**Calculated maximum atomic spin moment and volume per atom of crystals of three elements**

I calculated the maximum atomic spin moment and volume per atom of 9 crystals of three elements with PBE, using VASP, and the values are collected below. Unlike the other columns, the mean atomic mass follows directly from the formula.

| crystal | max. spin moment of an atom (μB) | mean atomic mass (u) | volume per atom (Å³) |
|---|---|---|---|
| Mn5Ir7B3 (P2/m) | 3.60 | 110.2 | 12.7 |
| Co2NiPt (Pmmm) | 1.80 | 92.9 | 12.3 |
| La5Al3Fe2 (Cmcm) | 1.32 | 88.7 | 25.8 |
| Zr2Co3Pd3 (P6_3/mmc) | 1.04 | 84.8 | 14.9 |
| Sr2CoGe6 (C2/m) | 0.00 | 74.4 | 21.8 |
| CoCu2Ag (P4/mmm) | 1.64 | 73.5 | 13.2 |
| CoCu2Ag (P2/m) | 1.56 | 73.5 | 13.3 |
| Y5Al2Co2 (Pbam) | 0.38 | 68.5 | 22.8 |
| Zr3Mn2Ni6 (Pmmn) | 2.55 | 66.9 | 14.1 |

- The largest maximum atomic spin moment I found is that of Mn5Ir7B3 (3.60 μB). The smallest maximum atomic spin moment is that of Sr2CoGe6 (0.00 μB).
- Broadly, the volume per atom falls as the maximum atomic spin moment rises across the table, though not in every case.
- An exception to this tendency: La5Al3Fe2 has a maximum atomic spin moment of 1.32 μB, above the 0.00 μB of Sr2CoGe6, but its volume per atom (25.8 Å³) is larger than that of Sr2CoGe6 (21.8 Å³).